This table summarises the mean nearest-neighbour distance and layer spacing of 9 sheets that contain sulfur. The values are not measured but were calculated with PET-OMat-S+D3(BJ) in UPET.

| crystal | form | mean nearest-neighbour distance (Å) | layer spacing (Å) |
|---|---|---|---|
| Bi2Te2S | 2 layers | 3.00 | 9.784 |
| InSbTe2S | 2 layers | 2.85 | 9.416 |
| Bi2S3 | parallel, S over S | 2.78 | 10.128 |
| In4Te3S3 | 2 layers | 2.62 | 9.580 |
| ZrS2 | parallel, S over Zr | 2.56 | 5.855 |
| W2MoS6 | 2 layers | 2.40 | 6.140 |
| AlInS3 | 2 layers | 2.40 | 8.898 |
| MoS2 | 4 layers | 2.40 | 6.102 |
| GaS | 4 layers | 2.34 | 7.678 |

Within this set, the largest layer spacing belongs to Bi2S3 (10.128 Å), while the smallest layer spacing is found for ZrS2 (5.855 Å). Crystals with a larger layer spacing tend, on the whole, to have a larger mean nearest-neighbour distance as well.

One departure concerns GaS and ZrS2. With a layer spacing of 7.678 Å, GaS exceeds ZrS2 (5.855 Å), while its mean nearest-neighbour distance, at 2.34 Å, is smaller than that of ZrS2, at 2.56 Å. The 3 crystals that contain tellurium have a mean layer spacing of 9.593 Å, compared with 7.467 Å for the remainder.